## Worked example with niobium-doped crystals: distance to the site's neighbours, maximum atomic spin moment, density of states near the Fermi level and change in volume per atom

The table below lists the distance to the site's neighbours, maximum atomic spin moment, density of states near the Fermi level and change in volume per atom of 9 niobium-doped crystals, all calculated with PBEsol in the unnamed plane-wave code.

```
crystal,crystal structure,defect,mean distance to neighbours (Å),max. spin moment of an atom (μB),DOS within 0.4 eV of the Fermi level (states/eV per atom),change in volume (%)
TiCo3,Cu3Au type,"Nb-doped, cell of 32 atoms",2.52,0.21,1.3,0.6
ZrTiF6,Fm-3m,"Nb-doped, cell of 32 atoms",2.04,1.17,0.5,-1.0
Fe2MoB4,Immm,"Nb-doped, cell of 35 atoms",2.38,0.74,0.5,0.7
Sr2AlMoO6,Fm-3m,"Nb-doped, cell of 40 atoms",1.98,0.52,0.3,0.6
Co3Mo,P6_3/mmc,"Nb-doped, cell of 24 atoms",2.54,0.31,0.9,0.7
VO2,Pnma,"Nb-doped, cell of 24 atoms",1.99,1.06,0.5,3.2
Ni,fcc,"Nb-doped, cell of 27 atoms",2.49,0.62,1.4,2.1
Mg2VO4,spinel,"Nb-doped, cell of 28 atoms",1.86,1.05,0.3,2.3
Co3Rh,Cu3Au type,"Nb-doped, cell of 32 atoms",2.55,1.63,1.3,0.2
```

Comparing density of states near the Fermi level and maximum atomic spin moment in this table, no clear relation between the two appears.